### Crystals of three elements: effective electron mass and minimum direct gap

The table below lists the effective electron mass and minimum direct gap of 12 crystals of three elements, as calculated with rVV10 in the unnamed plane-wave code. The mean atomic mass is included for reference. It is obtained from the formula, not from the calculations.

| crystal | structure | electron mass (mₑ) | mean atomic mass (u) | minimum direct gap (eV) |
|---|---|---|---|---|
| InB2N3 | Fmm2 | 0.756 | 30 | 2.9 |
| BaSnBr4 | P4/nmm | 0.555 | 96 | 2.6 |
| CaCl2O4 | Ccce | 0.742 | 25 | 2.3 |
| WMoO6 | P2_1/m | 0.597 | 47 | 2.2 |
| GeSn3O4 | P4mm | 0.294 | 62 | 1.6 |
| ZnGeO2 | P2_1/m | 0.581 | 43 | 1.6 |
| CdSnO2 | P4/nmm | 0.563 | 66 | 1.4 |
| BaSnO2 | Cmc2_1 | 0.513 | 72 | 1.4 |
| Cu2SO4 | Fddd | 0.802 | 32 | 1.2 |
| In2ICl | Amm2 | 0.249 | 98 | 1.2 |
| As3PS6 | Pm | 0.292 | 45 | 0.5 |
| GaB2N3 | R32 | 0.570 | 22 | 0.4 |

A larger effective electron mass tends to go with a lower mean atomic mass in this table. This does not hold for BaSnBr4 and As3PS6. The effective electron mass of BaSnBr4 is larger (0.555 mₑ against 0.292 mₑ), but its mean atomic mass is higher (96 u against 45 u).

The effective electron mass ranges from 0.249 mₑ for In2ICl to 0.802 mₑ for Cu2SO4. For CdSnO2 and GaB2N3, the effective electron mass is almost equal (0.563 mₑ and 0.570 mₑ), while the mean atomic mass is clearly not (66 u and 22 u).